For 11 point defects in crystals that contain boron, the density of states near the Fermi level and defect formation energy were calculated with PBEsol using GPAW 26.7.0, and the results are collected in the table below.

| crystal | crystal structure | defect | DOS within 0.4 eV of the Fermi level (states/eV per atom) | defect formation energy (eV) |
|---|---|---|---|---|
| AlBSbAs | Pmm2 | Sb-on-As antisite, cell of 32 atoms | 0.103 | 0.5 |
| LaYB4C4 | P4/m | Y vacancy, cell of 39 atoms | 0.140 | 4.0 |
| CsB3C5 | Amm2 | Cs interstitial, cell of 37 atoms | 0.145 | -1.3 |
| YNbB4 | Pmmm | Y-on-Nb antisite, cell of 24 atoms | 0.162 | 0.9 |
| CaTiB4C4 | P4/m | Ti vacancy, cell of 39 atoms | 0.168 | 3.6 |
| MoB4 | Immm | Mo vacancy, cell of 24 atoms | 0.195 | 5.2 |
| ZrTaB4 | P6/mmm | O interstitial, cell of 25 atoms | 0.209 | 1.7 |
| AlGa2BSb4 | R3m | Ga vacancy (site 2 of 2), cell of 31 atoms | 0.220 | 1.5 |
| WB2 | P6_3/mmc | W vacancy, cell of 47 atoms | 0.255 | 1.3 |
| W3MoB8 | P3m1 | Mo vacancy, cell of 47 atoms | 0.268 | 3.2 |
| NbFeB | P-62m | Fe vacancy, cell of 26 atoms | 0.577 | 2.4 |

No clear relationship between the defect formation energy and the density of states near the Fermi level emerges from this table. At 5.2 eV, the defect formation energy of the Mo vacancy in MoB4 exceeds that of every other entry, and at -1.3 eV, the defect formation energy of the Cs interstitial in CsB3C5 is below all the rest. Energies are quoted for neutral defects and refer to atoms being exchanged with the pure elements.